## Maximum atomic spin moment and band gap on the k-point mesh for a set of crystals that contain rubidium

The table below lists the maximum atomic spin moment and band gap on the k-point mesh of 12 crystals that contain rubidium, calculated with r2SCAN in VASP. All geometries come from an earlier relaxation with PBE+U. Gaps under 0.1 eV are given as zero. Mean atomic mass in the table comes from the chemical formula, not from the calculations.

| crystal | mean atomic mass (u) | max. spin moment of an atom (μB) | gap on the k-point mesh (eV) |
|---|---|---|---|
| RbZrMnF7 (Cmcm) | 36 | 4.65 | 3.84 |
| Rb3LiMnO4 (C2/c) | 42 | 3.36 | 0.00 |
| RbV3F10 (Pmma) | 31 | 1.86 | 0.76 |
| RbLi7Co2O6 (C2/m) | 22 | 2.51 | 1.54 |
| Rb2TlFeF6 (Fm-3m) | 55 | 4.27 | 2.02 |
| Rb2Mn2Ge2O7 (P-31m) | 41 | 4.55 | 1.80 |
| RbV8O16 (P-1) | 30 | 1.39 | 0.00 |
| RbK3Cr2F12 (P-4m2) | 30 | 1.95 | 0.63 |
| RbBaNiO3 (Cmce) | 55 | 1.77 | 1.46 |
| Rb2K2Co3O5 (P-1) | 42 | 2.52 | 0.96 |
| RbK2MnO3 (C2/m) | 38 | 3.53 | 0.74 |
| RbFe3F10 (I-42m) | 32 | 4.28 | 2.69 |

Of all entries, RbZrMnF7 has the largest maximum atomic spin moment at 4.65 μB, while RbV8O16 has the smallest at 1.39 μB. As a general tendency, a larger maximum atomic spin moment goes with a larger band gap on the k-point mesh in this table. Against the tendency, Rb3LiMnO4 shows a larger maximum atomic spin moment than RbBaNiO3 (3.36 μB vs. 1.77 μB), while its band gap on the k-point mesh is smaller (0.00 eV vs. 1.46 eV). Averaged over the 4 crystals that contain manganese, the maximum atomic spin moment is 4.02 μB, against 2.57 μB for the rest.